## Change in volume per atom and distance to the site's neighbours, calculated for point defects in crystals that contain selenium

For 16 point defects in crystals that contain selenium, change in volume per atom and distance to the site's neighbours were calculated with r2SCAN+D3(BJ) in VASP, and the table gives the results.

```
crystal,crystal structure,defect,change in volume (%),mean distance to neighbours (Å)
Ga8Se5S3,P3m1,4.17% Si,-0.88,2.3676
VMoTe3Se,P3m1,"P-doped, cell of 24 atoms",-2.07,2.3761
MoTeSe,R3m,"S-doped, cell of 48 atoms",-0.76,2.4014
GeSnSe3S,P3m1,"P-doped, cell of 24 atoms",-0.97,2.4315
Zr2Sn2SeS7,P3m1,"Ga-doped, cell of 36 atoms",-2.77,2.4849
NbW2MoSe8,Pmm2,"Cl-doped, cell of 24 atoms",-2.11,2.4892
ZrTiSeS3,P3m1,"Hf-doped, cell of 24 atoms",-0.27,2.5208
Mo4SeS7,P3m1,4.76% As,-0.33,2.5259
Mo2TeSe3,P3m1,"Sc-doped, cell of 24 atoms",1.44,2.7240
Ta2Se,P4/nmm,"Ti-doped, cell of 24 atoms",-0.48,2.7653
ZrHf2Se4S2,Cm,"Br-doped, cell of 27 atoms",0.56,2.8128
HfPtSe2S2,Pm,"Br-doped, cell of 24 atoms",0.76,2.8456
NbSe2,P-6m2,"Sb-doped, cell of 36 atoms",-0.04,2.8530
ZrHfSeS3,P3m1,"Bi-doped, cell of 24 atoms",3.10,3.0106
Bi4Se3,R-3m,"Pb-doped, cell of 28 atoms",0.02,3.0499
Sb2Te2Se,R-3m,"Pb-doped, cell of 35 atoms",-0.05,3.1085
```

A larger change in volume per atom tends to go with a larger distance to the site's neighbours, though not without exceptions. The tendency fails for Sc-doped Mo2TeSe3 and Pb-doped Sb2Te2Se: change in volume per atom 1.44 % against -0.05 %, distance to the site's neighbours 2.7240 Å against 3.1085 Å. The crystal with the larger change in volume per atom, Sc-doped Mo2TeSe3, has the smaller distance to the site's neighbours. The distance to the site's neighbours averages 2.8897 Å among the 3 crystals that contain hafnium and 2.6229 Å among the rest.